### Crystals that contain rhodium compared by density and mean nearest-neighbour distance

Calculations with r2SCAN-L in VASP 6.6.1 supplied the density and mean nearest-neighbour distance for the 7 crystals that contain rhodium listed here.

| crystal | density (g/cm³) | mean nearest-neighbour distance (Å) |
|---|---|---|
| AuRh3 (Cmmm) | 14.0 | 2.762 |
| NbRh3 (Cu3Au type) | 11.3 | 2.750 |
| Al3RhIr2 (P4/mmm) | 11.7 | 2.593 |
| V7Rh (Im-3m) | 7.2 | 2.587 |
| Al3RhRu2 (P4/mmm) | 8.0 | 2.578 |
| Al3Cu2Rh (P4/mmm) | 6.5 | 2.574 |
| Cr3Rh (Pm-3n) | 8.8 | 2.367 |

The density ranges from 6.5 g/cm³ for Al3Cu2Rh to 14.0 g/cm³ for AuRh3. Crystals with a larger mean nearest-neighbour distance tend, on the whole, to have a higher density as well. The trend fails for V7Rh against Cr3Rh: V7Rh leads in mean nearest-neighbour distance (2.587 Å against 2.367 Å), but its density is lower (7.2 g/cm³ against 8.8 g/cm³). Al3RhIr2 and V7Rh have nearly the same mean nearest-neighbour distance, 2.593 Å and 2.587 Å, but clearly different densities: 11.7 g/cm³ and 7.2 g/cm³.